**Sheets that contain platinum: band gap and ionisation energy**

Below are 10 sheets that contain platinum. For each one the band gap and ionisation energy were calculated with PBE, using CP2K 2026.2. All structures were first relaxed. This was done with PBE+D3(BJ).

| crystal | form | band gap (eV) | ionisation energy (eV) |
|---|---|---|---|
| PtO2 | turned 180°, O over O | 1.522 | 6.89 |
| HfPt2S6 | single layer | 1.338 | 6.16 |
| PtSnS4 | 3 layers | 0.970 | 6.14 |
| PtS2 | turned 180°, S over S | 1.384 | 5.97 |
| PtSn2Se4S2 | single layer | 1.068 | 5.69 |
| PtSnSe4 | single layer | 0.886 | 5.54 |
| HfPt2Se6 | single layer | 0.768 | 5.25 |
| Pt2SnSe6 | 2 layers | 0.490 | 5.07 |
| VPt2Se6 | 2 layers | 0.209 | 4.99 |
| PtSe2 | parallel, Se over a deeper Se | 0.258 | 4.71 |

PtO2 has the highest ionisation energy in the table, 6.89 eV. The lowest ionisation energy belongs to PtSe2, with 4.71 eV. There is a trend. A higher ionisation energy tends to go with a larger band gap.

Not every pair follows the trend. Take HfPt2S6 and PtS2, with an ionisation energy of 6.16 eV and 5.97 eV. The band gap values are 1.338 eV and 1.384 eV. So the band gap of HfPt2S6 is smaller, against the trend. The mean ionisation energy is 5.21 eV for the 6 crystals that contain selenium. For the others it is 6.29 eV.